This table holds calculated densities of states near the Fermi level for 15 crystals that contain nitrogen. The method was PBEsol, run in Quantum ESPRESSO 7.5. The structures were relaxed beforehand with PBE. The mean atomic mass is not a calculated result. It follows directly from the formula. Not all of these crystals are known to be makeable. Some exist only on paper, and these calculations do not settle the matter.

\begin{tabular}{lrrr}
\hline
crystal & structure & DOS within 0.2 eV of the Fermi level (states/eV per atom) & mean atomic mass (u) \\
\hline
HfTiRuN3 & P3m1 & 0.442 & 61.6 \\
HfMo3N4 & Cmmm & 0.676 & 65.3 \\
RuWN2 & P3m1 & 0.602 & 78.2 \\
HfTi2CN2 & Immm & 0.332 & 52.4 \\
CdSiN2 & P-6m2 & 0.458 & 42.1 \\
Zr2CrN3 & I4/mmm & 0.323 & 46.1 \\
ZrHfTiN3 & P3m1 & 0.353 & 59.9 \\
Al3AsN2 & P3m1 & 0.182 & 30.6 \\
InCd2N & Cmcm & 0.265 & 88.4 \\
Nb3N2 & R-3m & 0.447 & 61.3 \\
GaSbN2 & P-4m2 & 0.367 & 54.9 \\
Hf2NbCN2 & Imm2 & 0.320 & 81.7 \\
BeSiN2 & P-6m2 & 0.116 & 16.3 \\
WMoN2 & P3m1 & 0.674 & 77.0 \\
ZrHf3N4 & R-3m & 0.305 & 85.3 \\
\hline
\end{tabular}

HfMo3N4 has the highest density of states near the Fermi level in the table, at 0.676 states/eV per atom. BeSiN2 has the lowest density of states near the Fermi level, at 0.116 states/eV per atom. There is no clear link between mean atomic mass and density of states near the Fermi level in this table.